# Table of volume per atom and minimum direct gap for crystals that contain aluminium

This table records the volume per atom and minimum direct gap calculated for 11 crystals that contain aluminium. GPAW was used with PBEsol+D3(BJ) throughout.

\begin{tabular}{lrr}
\hline
crystal & volume per atom (Å³) & minimum direct gap (eV) \\
\hline
LaAlO3 (cubic perovskite) & 10.6 & 3.53 \\
GaAlSb2 (P-4m2) & 27.9 & 0.67 \\
Al3AsP2 (I-4m2) & 20.8 & 1.71 \\
InAlSb2 (P-4m2) & 30.6 & 0.75 \\
AlGa2InP4 (P-42m) & 21.2 & 1.43 \\
Mg2AlAuTe4 (I-42m) & 30.2 & 1.31 \\
AlAs (zinc blende) & 22.4 & 2.09 \\
AlBP2 (R3m) & 15.5 & 1.52 \\
Al2GaAs3 (I-4m2) & 22.4 & 1.33 \\
AlGa2As3 (I-4m2) & 22.4 & 1.00 \\
AlGa2InP4 (P-4m2) & 21.2 & 1.34 \\
\hline
\end{tabular}

The calculated volume per atom was largest for InAlSb2 (30.6 Å³) and smallest for LaAlO3 (10.6 Å³). Where the volume per atom was larger, the minimum direct gap was usually smaller. One counterexample was AlAs, whose volume per atom of 22.4 Å³ was larger than that of AlGa2InP4 (P-42m), at 21.2 Å³. Its minimum direct gap, 2.09 eV, was nevertheless larger than the 1.43 eV found for AlGa2InP4 (P-42m).